This entry collects the band gap and formation energy of 8 crystals of space group F-43m. All values come from r2SCAN calculations run in GPAW 26.7.0.

| crystal | band gap (eV) | formation energy (eV/atom) |
|---|---|---|
| CaCr4CoO8 | 1.73 | -2.338 |
| RbKTiCl6 | 2.42 | -2.102 |
| ZnIn4CdS8 | 1.75 | -0.837 |
| Li2AgSb | 0.67 | -0.502 |
| CdAu5 | 0.00 | 0.017 |
| CuAgPdBi | 0.00 | 0.085 |
| GeSn14C | 0.00 | 0.230 |
| Cu2AuBi | 0.00 | 0.337 |

As a rule, though with exceptions, a crystal whose formation energy is higher has a smaller band gap. Compare RbKTiCl6 with CaCr4CoO8. The former has the higher formation energy, -2.102 eV/atom against -2.338 eV/atom, but its band gap is larger, 2.42 eV against 1.73 eV. The calculations leave open whether all of these crystals can be prepared, and some of them exist only as computed structures.